### Calculated band gap and effective electron mass of crystals of three elements

The table lists the band gap and effective electron mass of 15 crystals of three elements, calculated with PBE in Elk 10.4.9. The geometries used here had been relaxed with PBEsol. The mean atomic mass in the table is taken from the chemical formula, not from the calculations.

| crystal | structure | band gap (eV) | mean atomic mass (u) | electron mass (mₑ) |
|---|---|---|---|---|
| LiAgS | half-Heusler | 0.56 | 49 | 0.123 |
| Al4Sb3As | P-43m | 0.81 | 69 | 0.175 |
| ZnGeN2 | R-3m | 0.83 | 42 | 0.404 |
| MgSc2Se4 | spinel | 1.07 | 61 | 0.437 |
| Al3As2P | P3m1 | 1.38 | 44 | 0.324 |
| ScInN2 | P3m1 | 1.51 | 47 | 0.208 |
| SiSnC2 | P3m1 | 1.68 | 43 | 0.412 |
| ZrSnO3 | cubic perovskite | 1.77 | 52 | 0.250 |
| RbKTe | half-Heusler | 2.10 | 84 | 0.302 |
| CsNaH2 | R-3m | 2.18 | 39 | 0.509 |
| HfGeO4 | I-4m2 | 3.07 | 53 | 0.518 |
| CaZrO3 | cubic perovskite | 3.36 | 36 | 0.516 |
| InB3N4 | P-43m | 3.45 | 25 | 0.887 |
| Cs3BrCl2 | Immm | 4.62 | 92 | 0.395 |
| CsCaF3 | cubic perovskite | 7.28 | 46 | 0.449 |

In most cases, a larger effective electron mass goes with a larger band gap. MgSc2Se4 and RbKTe run against this tendency: MgSc2Se4 has the larger effective electron mass (0.437 mₑ against 0.302 mₑ), yet its band gap is smaller (1.07 eV against 2.10 eV). One more deviation occurs between ZnGeN2 and ZrSnO3. Despite the larger effective electron mass of ZnGeN2 (0.404 mₑ, compared with 0.250 mₑ for ZrSnO3), its band gap is smaller: 0.83 eV against 1.77 eV. With PBE, calculated band gaps are typically below the measured values.